## Calculated energy above the bulk, minimum direct gap, ionisation energy and electron affinity for sheets that contain sulfur

The values in this table were calculated, not taken from elsewhere: energy above the bulk, minimum direct gap, ionisation energy and electron affinity for 15 sheets that contain sulfur, from PBE+D3(BJ) runs in VASP 6.6.1.

```
crystal,form,energy above the bulk (J/m²),minimum direct gap (eV),ionisation energy (eV),electron affinity (eV)
Sb2S2O,single layer,0.650,0.318,4.4,4.1
W2Se3S,single layer,0.555,1.666,5.2,3.5
PtS2,4 layers,0.613,1.000,5.3,4.9
WMo2Se2S4,single layer,0.542,1.721,5.6,3.9
Hf4Se5S3,single layer,0.418,0.652,5.6,5.0
Ga3InSe2S2,2 layers,0.295,1.621,5.7,4.1
HfPt2S6,2 layers,0.453,1.296,5.8,4.8
WS3,2 layers,0.429,1.085,5.8,4.7
Ta2S5,2 layers,0.460,0.177,5.9,5.7
SnP2S6,single layer,0.294,1.362,6.2,4.8
HgSbS3,single layer,0.341,1.309,6.2,4.9
HfS2,3 layers,0.423,1.924,6.3,5.2
ZrHfS4,single layer,0.400,1.117,6.4,5.3
GeSnS4,single layer,0.329,1.165,6.5,5.5
Re3S4Cl,2 layers,0.401,1.372,6.7,5.3
```

In terms of electron affinity, Ta2S5 was at the top with 5.7 eV and W2Se3S at the bottom with 3.5 eV. There was a general tendency for a higher ionisation energy to go with a larger electron affinity. One exception was WS3: its ionisation energy was higher than that of PtS2 (5.8 eV against 5.3 eV), yet its electron affinity was smaller (4.7 eV against 4.9 eV). Averaged over the 3 crystals that contain tungsten, the electron affinity was 4.0 eV. For the others the mean was 5.0 eV.